**Calculated electronic permittivity, longitudinal speed of sound and effective hole mass for crystals of space group P6_3/mmc**

The following values of electronic permittivity, longitudinal speed of sound and effective hole mass were obtained by calculation for 8 crystals of space group P6_3/mmc. All calculations used PBEsol as implemented in Quantum ESPRESSO.

| crystal | electronic relative permittivity | longitudinal speed of sound (km/s) | hole mass (mₑ) |
|---|---|---|---|
| GaInO3 | 4.6 | 6.591 | 1.561 |
| AlInO3 | 4.0 | 7.426 | 1.457 |
| NaNbS2 | 11.2 | 5.987 | 0.637 |
| LiNbO2 | 8.5 | 7.296 | 0.635 |
| LiBC | 12.0 | 12.416 | 0.601 |
| KLiTe | 4.5 | 3.479 | 0.540 |
| C | 5.8 | 18.116 | 0.475 |
| Hf2SN2 | 8.7 | 5.396 | 0.424 |

In this table the effective hole mass and the longitudinal speed of sound show no clear relation. Among these crystals the longitudinal speed of sound is highest for C (18.116 km/s) and lowest for KLiTe (3.479 km/s).